In VASP 6.6.1, with PBE+D3(BJ), the band gap, density, lattice parameter a and lattice parameter b were calculated for 6 crystals of space group P2_1/m that contain iodine, and the table reports the results. As is usual for PBE+D3(BJ), the calculated band gaps tend to be smaller than measured ones.

```
crystal	band gap (eV)	density (g/cm³)	a (Å)	b (Å)
MgHgI4	1.600	5.1	8.662	4.355
CuAgI2	1.147	6.4	6.064	4.195
BiSbSe2I2	1.251	6.5	8.625	4.159
Sb2SeSI2	1.357	5.7	8.528	4.083
SbSI	1.330	4.9	9.297	4.049
SbAsS2I2	0.932	5.1	8.365	3.938
```

In general, a larger lattice parameter a goes with a larger band gap in this table. An exception is BiSbSe2I2 against Sb2SeSI2: BiSbSe2I2 has the larger lattice parameter a of the two (8.625 Å against 8.528 Å), yet its band gap of 1.251 eV is smaller than that of Sb2SeSI2 (1.357 eV). At 1.600 eV, the band gap of MgHgI4 is the largest in the set. That of SbAsS2I2, 0.932 eV, is the smallest.